Calculated volume per atom and band gap are given for 12 crystals of three elements. The calculations were done with PBE+D3 in SIESTA.

| crystal | volume per atom (Å³) | band gap (eV) |
|---|---|---|
| ZnHg4Te5 (I-4m2) | 34.68 | 0.00 |
| MgHg2Te3 (I-4m2) | 33.87 | 0.57 |
| Mg2Zn3Te5 (R3m) | 31.26 | 1.48 |
| Al5SbAs4 (Cm) | 24.61 | 1.19 |
| AlGa3P4 (P3m1) | 20.89 | 1.47 |
| Al3GaP4 (P-43m) | 20.82 | 1.63 |
| ZnGeP2 (Pna2_1) | 20.42 | 1.00 |
| CaHgF4 (Cmmm) | 16.88 | 2.91 |
| CaSb2O6 (P-31m) | 14.10 | 2.26 |
| InAlN2 (R3m) | 13.21 | 0.86 |
| CdSiN2 (R3m) | 12.39 | 0.00 |
| ZnSnO3 (Pnma) | 11.53 | 0.89 |

In this table, no clear relation is seen between volume per atom and band gap.